# Calculated ionisation energy, surface energy, band gap and electron affinity of films with (11-20) faces

Listed below are 13 films with (11-20) faces. For each, the ionisation energy, surface energy, band gap and electron affinity were calculated with PBEsol, using Quantum ESPRESSO 7.5.

```
crystal,crystal structure,film,ionisation energy (eV),surface energy (J/m²),band gap (eV),electron affinity (eV)
GaIn4Sb2P3(11-20),R3m,6.4 Å,4.99,0.50,0.4,4.618
InAgO2(11-20),R-3m,8.2 Å,5.07,0.95,0.5,4.609
MgHgO2(11-20),P3m1,8.4 Å,6.05,0.60,0.9,5.109
Al3In2SbAs4(11-20),R3m,8.4 Å,5.12,0.60,1.0,4.116
CdHg2S3(11-20),P3m1,6.2 Å,5.61,0.33,1.1,4.534
AlIn3N4(11-20),P3m1,3.4 Å,5.59,1.21,1.3,4.267
Cd5Te4Se(11-20),R3m,9.1 Å,5.34,0.26,1.3,3.995
AlB2N3(11-20),P3m1,6.9 Å,5.15,1.44,1.9,3.255
Mg3TeSeS(11-20),P3m1,10.6 Å,5.57,0.40,2.1,3.450
MgZnCd3Te5(11-20),R3m,4.5 Å,5.49,0.25,2.2,3.301
Cd2SeS(11-20),P3m1,4.2 Å,6.01,0.30,2.2,3.775
Sc2O3(11-20),R3m,6.8 Å,5.28,1.17,3.2,2.062
Cs2BrCl(11-20),R-3m,5.0 Å,5.55,0.16,4.3,1.273
```

The largest value of the band gap is 4.3 eV, for Cs2BrCl(11-20). The smallest is 0.4 eV, for GaIn4Sb2P3(11-20). Crystals with a larger electron affinity mostly have a smaller band gap. This is a tendency, and exceptions occur. Against the trend, the band gap of Cd2SeS(11-20) is larger than that of AlB2N3(11-20), at 2.2 eV against 1.9 eV. This holds although the electron affinity of Cd2SeS(11-20) is larger, at 3.775 eV against 3.255 eV. The 4 crystals that contain indium have a mean band gap of 0.8 eV. The other crystals have a mean of 2.1 eV.